### Calculated mean nearest-neighbour distance and density of states near the Fermi level for crystals that contain hafnium

The following data cover 14 crystals that contain hafnium. For each, the table gives the mean nearest-neighbour distance and density of states near the Fermi level, calculated with PBEsol in VASP.

\begin{tabular}{lrr}
\hline
crystal & mean nearest-neighbour distance (Å) & DOS within 0.2 eV of the Fermi level (states/eV per atom) \\
\hline
CeHfN2 (P4/mmm) & 2.369 & 0.692 \\
Hf2Nb2CN3 (R-3m) & 2.219 & 0.341 \\
HfCl2 (fluorite) & 2.652 & 1.256 \\
Zr2HfNb2C2N3 (Imm2) & 2.227 & 0.317 \\
Hf2NO (R-3m) & 2.224 & 0.387 \\
Zr3Hf2In (P-6m2) & 3.105 & 0.876 \\
Hf3VC4 (Pm-3m) & 2.253 & 0.326 \\
HfTaV2Ge2 (P4mm) & 2.590 & 0.405 \\
ZrHfSi2 (Pmmm) & 2.721 & 0.444 \\
HfTi4CN4 (Imm2) & 2.120 & 0.358 \\
HfCoPdSi2 (Cmme) & 2.384 & 0.580 \\
ZrHf2IrSi4 (Pm) & 2.548 & 0.373 \\
Zr2HfTiN4 (I-4m2) & 2.202 & 0.360 \\
HfVRe (Imma) & 2.725 & 0.510 \\
\hline
\end{tabular}

As a rule, crystals with a higher density of states near the Fermi level also have a larger mean nearest-neighbour distance, though the tendency is not strict. Compare CeHfN2 with HfTaV2Ge2: the density of states near the Fermi level of CeHfN2 is higher (0.692 states/eV per atom against 0.405 states/eV per atom), while its mean nearest-neighbour distance is smaller (2.369 Å against 2.590 Å). This runs against the tendency.